## Change in volume per atom and distance to the site's neighbours across a set of point defects in crystals that contain silver

Here we collect 8 point defects in crystals that contain silver and list their change in volume per atom and distance to the site's neighbours. All values were calculated with PBE, using GPAW.

| crystal | crystal structure | defect | change in volume (%) | mean distance to neighbours (Å) |
|---|---|---|---|---|
| Ag | P6_3/mmc | 25% Pt | -4.60 | 2.87 |
| Li3Ag5 | P3m1 | 20% Zn | -1.87 | 2.86 |
| AgCl | R-3m | 12.5% S, −3% biaxial strain in the (111) plane | -0.84 | 2.60 |
| Ag3Sn | Pmmn | 25% In | -0.72 | 3.00 |
| In6Ni5Ag | Pmmm | 16.7% Cd | -0.02 | 2.73 |
| Ga2CuAgSe4 | I-4 | Cd-doped, cell of 32 atoms | 1.65 | 2.68 |
| GaAgSe2 | I-42d | 25% Pb | 5.77 | 2.82 |
| NaAgBrCl | R3m | 25% Pb | 11.55 | 3.05 |

If you look for a link between change in volume per atom and distance to the site's neighbours in these data, you will not find a clear one. If we sort the table by distance to the site's neighbours, NaAgBrCl with 25% Pb comes out on top with 3.05 Å and AgCl with 12.5% S at the bottom with 2.60 Å.